The following table gives calculated values for 9 crystals that contain sodium. The Grüneisen parameter, Poisson's ratio, heat capacity at 300 K and volume per atom were computed with PBEsol, and all runs were performed with VASP.

```
crystal	structure	Grüneisen parameter at 300 K	Poisson's ratio	isobaric heat capacity at 300 K (J/(K·mol of atoms))	volume per atom (Å³)
NaAlGe	half-Heusler	1.4	0.21	24	20.94
NaLi7Se4	P-43m	1.2	0.23	23	18.67
NaF	rock salt	1.6	0.23	24	12.40
Na4Mg3ZnAs4	I-42m	1.4	0.25	24	21.98
NaGaSe2	R-3m	1.6	0.26	25	21.37
KNa7Se4	P-43m	1.3	0.28	25	27.29
Na3LiTe2	Pn-3m	1.5	0.29	25	29.79
NaAg2	cubic Laves	1.7	0.29	25	20.14
NaAg3Cl4	Pm-3m	2.3	0.40	26	20.43
```

The highest Poisson's ratio in the table belongs to NaAg3Cl4 (0.40), the lowest to NaAlGe (0.21). Crystals with a higher heat capacity at 300 K tend to have a higher Poisson's ratio as well, although the relation is not strict. One departure from the trend concerns NaAlGe and NaLi7Se4. With a heat capacity at 300 K of 24 J/(K·mol of atoms), NaAlGe lies above NaLi7Se4 at 23 J/(K·mol of atoms), but its Poisson's ratio, 0.21, is lower than that of NaLi7Se4, 0.23.